The elastic constant C44 and elastic constant C33 of 8 crystals of space group I4/mmm appear in the table that follows. They come from calculations with r2SCAN+rVV10, carried out in VASP.

| crystal | C44 (GPa) | C33 (GPa) |
|---|---|---|
| Mg | 36 | 55 |
| PdBi2 | 13 | 67 |
| HgCl | 9 | 86 |
| Zr2Pd | 66 | 160 |
| Hf2Pd | 77 | 170 |
| Au | 35 | 224 |
| Al2Ru | 186 | 306 |
| TaSi2 | 203 | 451 |

Crystals with a higher elastic constant C44 tend, on the whole, to have a higher elastic constant C33 as well. This does not hold for every pair. Although the elastic constant C44 of Mg (36 GPa) is higher than that of HgCl (9 GPa), the elastic constant C33 of Mg is lower: 55 GPa against 86 GPa.

A further case runs against the trend. For Zr2Pd the elastic constant C44 is 66 GPa and for Au it is 35 GPa, so Zr2Pd has the higher elastic constant C44. Even so, the elastic constant C33 of Zr2Pd, 160 GPa, is lower than the 224 GPa of Au. Of all the crystals listed, TaSi2 has the highest elastic constant C33 (451 GPa) and Mg the lowest (55 GPa).